# Computed minimum direct gap and formation energy of selected crystals of four elements

For 7 crystals of four elements, the minimum direct gap and formation energy given here were calculated with LDA, using GPAW 26.7.0. The mean atomic mass is included for reference. It is derived from the composition, not calculated.

| crystal | structure | minimum direct gap (eV) | mean atomic mass (u) | formation energy (eV/atom) |
|---|---|---|---|---|
| Mg4ZnCdO6 | P-3m1 | 2.41 | 30.92 | -2.48 |
| LaYAl2O6 | R32 | 4.59 | 37.78 | -3.69 |
| Al2InP2N | I-4m2 | 0.34 | 40.79 | -0.55 |
| MgZn4CdO6 | R3 | 0.91 | 41.19 | -1.81 |
| Mg5CdTe3S3 | P3m1 | 0.72 | 59.41 | -1.04 |
| ZrPbBi2O6 | R3 | 2.24 | 81.24 | -2.06 |
| SnPbBi2O6 | R3 | 2.24 | 83.99 | -1.53 |

In general, a larger minimum direct gap goes together with a lower formation energy in this set, although the relation is not strict. The tendency does not hold for SnPbBi2O6 and MgZn4CdO6. With a minimum direct gap of 2.24 eV, SnPbBi2O6 exceeds MgZn4CdO6 (0.91 eV) in this respect, but its formation energy of -1.53 eV/atom is higher than that of MgZn4CdO6, which is -1.81 eV/atom. At the upper end of the formation energy values stands Al2InP2N, with -0.55 eV/atom. At the lower end stands LaYAl2O6, with -3.69 eV/atom.